# Crystals that contain iridium: mean nearest-neighbour distance, formation energy and density

The following table contains calculated values: the mean nearest-neighbour distance, formation energy and density of 20 crystals that contain iridium, obtained with r2SCAN in VASP 6.6.1. The column with the mean atomic mass requires no calculation, since it is determined by the formula alone.

<table>
<tr><th>crystal</th><th>structure</th><th>mean atomic mass (u)</th><th>mean nearest-neighbour distance (Å)</th><th>formation energy (eV/atom)</th><th>density (g/cm³)</th></tr>
<tr><td>PdIr</td><td>P4/mmm</td><td>149.3</td><td>2.73</td><td>0.1908</td><td>17.1</td></tr>
<tr><td>Cu3Ir</td><td>Cu3Au type</td><td>95.7</td><td>2.59</td><td>0.1028</td><td>12.9</td></tr>
<tr><td>RhIrMo6</td><td>P-4m2</td><td>108.9</td><td>2.55</td><td>-0.0476</td><td>11.8</td></tr>
<tr><td>AlIrMo6</td><td>Pm-3</td><td>99.4</td><td>2.53</td><td>-0.1775</td><td>10.8</td></tr>
<tr><td>Al4Ir2Ru2Mo</td><td>P3m1</td><td>87.8</td><td>2.49</td><td>-0.2130</td><td>8.7</td></tr>
<tr><td>PdIrGe</td><td>P4/nmm</td><td>123.8</td><td>2.41</td><td>-0.2643</td><td>13.0</td></tr>
<tr><td>Ir3TeSe5</td><td>Cm</td><td>122.1</td><td>2.50</td><td>-0.3940</td><td>9.9</td></tr>
<tr><td>Ni2IrSi6</td><td>I4/mmm</td><td>53.1</td><td>2.35</td><td>-0.4344</td><td>6.4</td></tr>
<tr><td>NiIr3Si8</td><td>Pm-3m</td><td>71.7</td><td>2.36</td><td>-0.5117</td><td>8.1</td></tr>
<tr><td>Ni3Pd2IrSi3</td><td>Amm2</td><td>73.9</td><td>2.32</td><td>-0.5897</td><td>9.9</td></tr>
<tr><td>PdIrSi2</td><td>Pmc2_1</td><td>88.7</td><td>2.41</td><td>-0.6672</td><td>10.1</td></tr>
<tr><td>TaNbIr6</td><td>P-6m2</td><td>178.4</td><td>2.74</td><td>-0.7114</td><td>19.9</td></tr>
<tr><td>Ti4Co3IrSb4</td><td>P-43m</td><td>87.3</td><td>2.56</td><td>-0.7325</td><td>8.3</td></tr>
<tr><td>Sc2Ir</td><td>I4/mcm</td><td>94.0</td><td>2.78</td><td>-0.8574</td><td>7.7</td></tr>
<tr><td>Ir3RuO8</td><td>R-3</td><td>67.1</td><td>1.99</td><td>-0.9355</td><td>11.5</td></tr>
<tr><td>NbIrSi</td><td>Pnma</td><td>104.4</td><td>2.49</td><td>-0.9400</td><td>11.7</td></tr>
<tr><td>Ti2NiIrSi2</td><td>Pmn2_1</td><td>67.1</td><td>2.43</td><td>-0.9619</td><td>8.1</td></tr>
<tr><td>IrRuO4</td><td>I4_1md</td><td>59.5</td><td>1.95</td><td>-1.0941</td><td>9.3</td></tr>
<tr><td>IrRuO4</td><td>P-42_1m</td><td>59.5</td><td>1.95</td><td>-1.0943</td><td>9.3</td></tr>
<tr><td>IrRu3O8</td><td>C2/m</td><td>52.0</td><td>1.94</td><td>-1.1637</td><td>8.2</td></tr>
</table>

A tendency can be seen in the table: a higher mean atomic mass mostly comes with a larger mean nearest-neighbour distance. Compare PdIrGe with Ti4Co3IrSb4. The mean atomic mass is higher for PdIrGe (123.8 u, against 87.3 u), while the mean nearest-neighbour distance of PdIrGe is smaller (2.41 Å, against 2.56 Å). Of the crystals listed, Sc2Ir has the largest mean nearest-neighbour distance, 2.78 Å, and IrRu3O8 the smallest, 1.94 Å.